This memo covers 6 lanthanum-doped crystals that contain silicon. For each one the table gives change in volume per atom, substitution energy, density of states near the Fermi level and distance to the site's neighbours, as calculated with PBEsol in the unnamed code.

| crystal | crystal structure | defect | change in volume (%) | substitution energy (eV) | DOS within 0.4 eV of the Fermi level (states/eV per atom) | mean distance to neighbours (Å) |
|---|---|---|---|---|---|---|
| SrPt2Si | P6_222 | La-doped, cell of 36 atoms | −0.020 | −0.592 | 0.40 | 3.496 |
| YSi2 | I4_1/amd | La-doped, cell of 30 atoms | 1.205 | −0.219 | 0.45 | 3.106 |
| ThCu2Si2 | I4/mmm | La-doped, cell of 25 atoms | 0.447 | −0.127 | 0.28 | 3.157 |
| CeCo2Si2 | I4/mmm | La-doped, cell of 25 atoms | 1.259 | 0.208 | 1.26 | 3.094 |
| ThTc2Si2 | I4/mmm | La-doped, +1.6% biaxial strain in the (001) plane, cell of 25 atoms | 0.408 | 0.472 | 0.86 | 3.288 |
| Y5Si3 | P6_3/mcm | La-doped, cell of 32 atoms | 1.057 | 0.578 | 0.69 | 3.120 |

The ranking by distance to the site's neighbours is the ranking by change in volume per atom turned upside down, all the way through. La-doped CeCo2Si2 comes out on top for change in volume per atom with 1.259 %, while La-doped SrPt2Si sits at the bottom with −0.020 %. Defect energies are for neutral defects, with atoms exchanged with the pure elements.